## Table of change in volume per atom, density of states near the Fermi level and distance to the site's neighbours for point defects in crystals that contain sulfur

The table below gives the change in volume per atom, density of states near the Fermi level and distance to the site's neighbours of 6 point defects in crystals that contain sulfur. I calculated all values with r2SCAN+D3(BJ)-ATM in the unnamed plane-wave code.

```
crystal    crystal structure                      defect  change in volume (%)  DOS within 0.4 eV of the Fermi level (states/eV per atom)  mean distance to neighbours (Å)
Hf3Te2S4                P3m1  Nb-doped, cell of 36 atoms                  −1.1                                                       0.27                           2.5319
ScS                rock salt   Y-doped, cell of 54 atoms                   0.8                                                       0.49                           2.6755
NbS2               CdI2 type                    5.56% Se                   1.0                                                       0.48                           2.6440
NbMoSe2S2              P-6m2                    12.5% Bi                   2.3                                                       0.49                           2.8670
CuAsS                   Pnma  Br-doped, cell of 24 atoms                   2.9                                                       0.18                           2.6178
Nb3S4                 P6_3/m  Te-doped, cell of 28 atoms                   3.6                                                       0.41                           2.7709
```

Crystals with a larger distance to the site's neighbours mostly have a higher density of states near the Fermi level as well. Compared with Nb-doped Hf3Te2S4, Br-doped CuAsS has a larger distance to the site's neighbours, 2.6178 Å against 2.5319 Å. Its density of states near the Fermi level, however, is lower: 0.18 states/eV per atom for Br-doped CuAsS and 0.27 states/eV per atom for Nb-doped Hf3Te2S4.

NbMoSe2S2 with 12.5% Bi has the largest distance to the site's neighbours in the table, at 2.8670 Å, while Nb-doped Hf3Te2S4 has the smallest, at 2.5319 Å. Taking the 3 crystals that contain niobium as a group, I obtain a mean distance to the site's neighbours of 2.7606 Å, against 2.6084 Å for all other entries.